### Band gap, effective electron mass, volume per atom and formation energy in crystals of space group R3

For this comparison I took 18 crystals of space group R3 and calculated their band gap, effective electron mass, volume per atom and formation energy with PBEsol, using VASP 6.6.1.

| crystal | band gap (eV) | electron mass (mₑ) | volume per atom (Å³) | formation energy (eV/atom) |
|---|---|---|---|---|
| BaSrScNbO6 | 2.923 | 0.7 | 13.4 | −3.25 |
| Li7SbO6 | 3.712 | 0.7 | 9.3 | −1.93 |
| YAlO3 | 4.036 | 0.6 | 11.4 | −3.22 |
| Sc2AlInSe6 | 0.678 | 0.5 | 23.3 | −1.12 |
| Lu2YScO6 | 4.070 | 0.5 | 14.0 | −3.55 |
| LuYAl2O6 | 4.083 | 0.4 | 11.1 | −3.23 |
| MgHgSi2S6 | 1.352 | 0.4 | 18.5 | −0.64 |
| Lu2MgHfO6 | 4.500 | 0.4 | 12.3 | −3.44 |
| Mg2Ge2N3Cl3 | 1.835 | 0.4 | 15.1 | −0.73 |
| LaAl2BiO6 | 3.132 | 0.4 | 10.8 | −2.83 |
| Al3In3WO12 | 2.793 | 0.3 | 11.0 | −2.25 |
| Y4AlGaN6 | 1.972 | 0.3 | 15.0 | −1.33 |
| Mg3Al2S6 | 2.926 | 0.3 | 22.7 | −1.24 |
| MgZn3Si2Sn2O12 | 2.563 | 0.3 | 10.2 | −2.06 |
| Zn4Si2GeSnO12 | 2.612 | 0.3 | 9.9 | −1.91 |
| LuGaIn2O6 | 2.154 | 0.2 | 12.1 | −2.23 |
| Zn2GePbO6 | 0.321 | 0.2 | 11.0 | −1.37 |
| ScIn5N6 | 0.600 | 0.1 | 15.3 | −0.31 |

I see a general tendency for the formation energy to be lower when the band gap is larger. It is a tendency, not a law. Mg3Al2S6 and LuGaIn2O6 break the pattern. With 2.926 eV, Mg3Al2S6 has the larger band gap (against 2.154 eV for LuGaIn2O6), while its formation energy of −1.24 eV/atom is higher than the −2.23 eV/atom of LuGaIn2O6.

BaSrScNbO6 and Mg3Al2S6 have almost the same band gap, 2.923 eV and 2.926 eV, but clearly different formation energies: −3.25 eV/atom and −1.24 eV/atom. If I sort the table by formation energy, ScIn5N6 comes out on top at −0.31 eV/atom and Lu2YScO6 at the bottom at −3.55 eV/atom. If I separate the 12 crystals that contain oxygen from the others, their mean formation energy comes to −2.61 eV/atom, compared with −0.90 eV/atom.

Band gaps calculated with PBEsol are usually smaller than measured ones. A calculation of this kind cannot settle whether every crystal here can be made, and a few of them exist only on paper.